The following table summarises mean nearest-neighbour distance and density for 14 crystals that contain lithium. The values were computed in MACE at the MACE-MPA-0 level. The mean atomic mass is not a result of the calculations but follows from the formula.

| crystal | mean nearest-neighbour distance (Å) | mean atomic mass (u) | density (g/cm³) |
|---|---|---|---|
| Li2HClO (Pnma) | 1.6444 | 13 | 1.45 |
| LiMnPO4 (R-3) | 1.6762 | 22 | 2.99 |
| LiAlAs2O7 (C2) | 1.7533 | 27 | 3.92 |
| Li3GaO3 (R32) | 1.8300 | 20 | 2.30 |
| LiAgGeO3 (Pmm2) | 1.8746 | 39 | 4.72 |
| Li6CdO4 (P4_2/nmc) | 1.9772 | 20 | 3.22 |
| LiAgF2 (R-3m) | 2.0652 | 38 | 5.01 |
| Ba2LiScO4 (P4/mmm) | 2.1462 | 49 | 4.59 |
| LiGaS2 (Pna2_1) | 2.3352 | 35 | 2.83 |
| Li3BiS3 (R3c) | 2.4491 | 47 | 3.77 |
| Li2CuGe (F-43m) | 2.5912 | 38 | 4.65 |
| LiPd2Ge (Heusler) | 2.6431 | 73 | 8.54 |
| Li9SbAs2 (Immm) | 2.6796 | 28 | 2.97 |
| CsLi2I3 (Immm) | 3.0298 | 88 | 3.81 |

The density and the mean atomic mass tend to rise together, with a higher density usually accompanied by a higher mean atomic mass. The tendency does not hold for LiAgF2 compared with CsLi2I3. With density values of 5.01 g/cm³ and 3.81 g/cm³, their mean atomic masses are 38 u and 88 u, so the mean atomic mass of LiAgF2 is lower. For CsLi2I3, heavier atoms are found than for LiAgF2, yet a lower density. More room is taken up per atom in CsLi2I3, 38.35 Å³ against 12.67 Å³, which fully explains this because density is mean atomic mass over volume per atom. The 3 crystals that contain germanium have a mean density of 5.97 g/cm³, the others one of 3.35 g/cm³. Of the crystals listed, LiPd2Ge has the highest density, at 8.54 g/cm³, and Li2HClO the lowest, at 1.45 g/cm³. Li3BiS3 and CsLi2I3 have nearly the same density (3.77 g/cm³ and 3.81 g/cm³) but clearly different values of the mean atomic mass (47 u and 88 u).